Sheets that contain chlorine: calculated minimum direct gap and ionisation energy

For 8 sheets that contain chlorine, the minimum direct gap and ionisation energy were calculated with HSE06@PBE using GPAW 26.7.0, and the results are given below. A prior relaxation with rev-vdW-DF2 provided the crystal structures for these calculations.

\begin{tabular}{lrrr}
\hline
crystal & form & minimum direct gap (eV) & ionisation energy (eV) \\
\hline
CaCl2 & single layer & 7.7 & 9.2 \\
MgCl2 & 3 layers & 7.1 & 9.1 \\
ZnCl2 & 3 layers & 5.8 & 8.8 \\
PbCl2 & parallel, Cl over a deeper Cl & 4.3 & 7.9 \\
CdSnCl4 & 2 layers & 4.2 & 7.4 \\
WCl2O2 & 2 layers & 3.3 & 9.0 \\
GeSnPCl & single layer & 1.8 & 5.8 \\
Ge2NCl & 2 layers & 1.6 & 5.7 \\
\hline
\end{tabular}

The minimum direct gap ranges from 1.6 eV for Ge2NCl to 7.7 eV for CaCl2. The ionisation energy generally follows the minimum direct gap: a larger minimum direct gap mostly comes with a higher ionisation energy. Against this tendency, PbCl2 combines a larger minimum direct gap than WCl2O2 (4.3 eV against 3.3 eV) with an ionisation energy that is lower (7.9 eV against 9.0 eV).